Table of maximum gap near the Fermi level, outward shift of the neighbours and maximum shift of a host atom for zinc vacancies

The table below gives the maximum gap near the Fermi level, outward shift of the neighbours and maximum shift of a host atom of 19 zinc vacancies, calculated with PBEsol in VASP.

```
crystal	crystal structure	defect	max. gap near the Fermi level (eV)	mean outward shift of neighbours (Å)	max. shift of a host atom (Å)
Zn4Cd2Te3Se3	P3m1	Zn vacancy (site 1 of 4), cell of 35 atoms	0.32	-0.21	0.26
Zn4CdTe4Se	R3m	Zn vacancy (site 1 of 4), cell of 29 atoms	0.42	-0.17	0.20
Zn2InCuSe4	I-42m	Zn vacancy, cell of 31 atoms	0.47	-0.16	0.16
Zn6TeSeS4	P3m1	Zn vacancy (site 4 of 6), cell of 35 atoms	0.54	-0.26	0.30
Zn4CdTe5	R3m	Zn vacancy (site 3 of 4), cell of 29 atoms	0.88	-0.17	0.22
Zn2CdHgS4	P3m1	Zn vacancy (site 1 of 2), +2.4% biaxial strain in the (0001) plane, cell of 31 atoms	0.89	0.01	0.25
ZnCdTe2	I-42d	Zn vacancy, cell of 31 atoms	0.94	-0.19	0.19
ZnSiAs2	I2_12_12_1	Zn vacancy, −1% biaxial strain in the (100) plane, cell of 31 atoms	0.95	-0.26	0.28
ZnGeP2	I-42d	Zn vacancy, cell of 31 atoms	1.02	-0.21	0.22
Zn5Te3Se2	R3m	Zn vacancy (site 1 of 5), cell of 29 atoms	1.03	-0.08	0.28
Zn2Cd2SeS3	P3m1	Zn vacancy (next to 3 S and 1 Se), cell of 31 atoms	1.08	-0.07	0.32
Mg2ZnCdTe4	P3m1	Zn vacancy, cell of 31 atoms	1.31	-0.10	0.44
MgZn5Se6	Pmm2	Zn vacancy (site 2 of 3), cell of 23 atoms	1.32	-0.15	0.26
Zn2Sn3O8	P6_3mc	Zn vacancy (4-fold site), cell of 25 atoms	1.49	0.10	0.14
Zn5SeS4	R3m	Zn vacancy (site 5 of 5), cell of 29 atoms	1.73	-0.05	0.12
Zn4SiSnO8	I-4	Zn vacancy, cell of 27 atoms	1.80	0.10	0.22
ZnS	P6_3mc	Zn vacancy (site 1 of 2), −1.5% biaxial strain in the (0001) plane, cell of 31 atoms	2.15	-0.10	0.14
TiZn2O4	P4_322	Zn vacancy (6-fold site), cell of 27 atoms	2.53	0.11	0.15
LiNbZnO4	P4_122	Zn vacancy, cell of 27 atoms	3.35	0.10	0.16
```

On the whole, outward shift of the neighbours and maximum gap near the Fermi level move in the same direction here. Crystals with a larger outward shift of the neighbours mostly show a larger maximum gap near the Fermi level. The tendency does not hold everywhere. Take the Zn vacancy in Zn2CdHgS4 and the Zn vacancy in MgZn5Se6: the Zn vacancy in Zn2CdHgS4 has the larger outward shift of the neighbours, 0.01 Å against −0.15 Å, but its maximum gap near the Fermi level of 0.89 eV is smaller than the 1.32 eV of the Zn vacancy in MgZn5Se6. It helps to group the crystals. Those that contain oxygen, 4 in all, have a mean maximum gap near the Fermi level of 2.29 eV, while the others come to 1.00 eV. Of all the crystals listed, the Zn vacancy in LiNbZnO4 has the largest maximum gap near the Fermi level (3.35 eV) and the Zn vacancy in Zn4Cd2Te3Se3 the smallest (0.32 eV).